Listed below are 10 films with (110) faces that contain oxygen with their surface energy and mean nearest-neighbour distance, all calculated with rigid-ion Morse using LAMMPS 22 Jul 2025.

| crystal | crystal structure | film | surface energy (J/m²) | mean nearest-neighbour distance (Å) |
|---|---|---|---|---|
| TiSnO4(110) | I4_1md | 7.1 Å | 2.0 | 1.8987 |
| ZnO(110) | zinc blende | 9.7 Å | 1.3 | 1.9296 |
| MgO(110) | zinc blende | 6.5 Å | 1.3 | 1.9332 |
| MgZnO2(110) | P4/mmm | 12.6 Å | 1.1 | 2.0953 |
| NiO(110) | rock salt | 5.8 Å | 2.1 | 2.0156 |
| SiGeO4(110) | I4_1md | 6.5 Å | 1.9 | 1.6889 |
| Mg3ZnO4(110) | P4/mmm | 4.3 Å | 1.1 | 2.0921 |
| ZrTiO4(110) | Pmc2_1 | 3.6 Å | 0.8 | 1.8589 |
| Zn2SiO4(110) | I-42d | 5.0 Å | 1.4 | 1.6826 |
| CaO(110) | rock salt | 6.8 Å | 1.5 | 2.3370 |

Among these crystals, the surface energy is highest for NiO(110) (2.1 J/m²) and lowest for ZrTiO4(110) (0.8 J/m²). In this set, the mean nearest-neighbour distance does not follow the surface energy in any clear way. Averaged over the 3 crystals that contain magnesium, the surface energy is 1.2 J/m². The remaining crystals average 1.6 J/m².